All values in this table were calculated with SevenNet-0, using SevenNet. It covers the volume per atom, elastic constant C11, shear modulus and elastic constant C12 of 15 crystals that contain chlorine.

```
crystal      structure  volume per atom (Å³)  C11 (GPa)  shear modulus (GPa)  C12 (GPa)
KCl          rock salt                  32.3       32.4                  6.7          4
RbCl         rock salt                  37.8       26.8                  7.2          5
Rb2ClF          P4/mbm                  29.0       30.9                  4.7          6
Cs4TiGeCl12       R-3m                  33.1       13.0                  2.6          7
CsRbCl2O6          R3m                  20.5       26.8                  5.0         11
CaCl2         fluorite                  25.7       87.7                 10.4         13
NaCl         rock salt                  23.0       49.0                 13.9         14
Na2V3Cl8          R-3m                  24.1       36.6                  7.3         18
SrCl2         fluorite                  29.2       70.8                 15.3         20
Cs2Sn2BrCl5     I4/mmm                  36.7       30.2                  6.7         21
SrAgSCl         P4/nmm                  23.5       55.3                  8.0         24
Pb2ClF3            R3m                  21.7       60.1                 13.2         28
Cd2AsCl           P3m1                  31.2       51.4                  7.2         36
LaLuPCl            R3m                  24.3       92.2                 22.7         43
Cd2Ge2N3Cl3         R3                  17.4      159.1                 19.6         84
```

The shear modulus ranged from 2.6 GPa for Cs4TiGeCl12 to 22.7 GPa for LaLuPCl. As a rule, where the elastic constant C11 was higher, the shear modulus was higher too. Rb2ClF and RbCl went against this trend. Rb2ClF had the higher elastic constant C11 of the two (30.9 GPa against 26.8 GPa), yet its shear modulus was lower: 4.7 GPa against 7.2 GPa. The shear modulus showed no steady direction down the group: NaCl 13.9 GPa, KCl 6.7 GPa, RbCl 7.2 GPa. A mean shear modulus of 4.8 GPa was found for the 3 crystals that contain caesium, compared with 11.3 GPa for the remainder.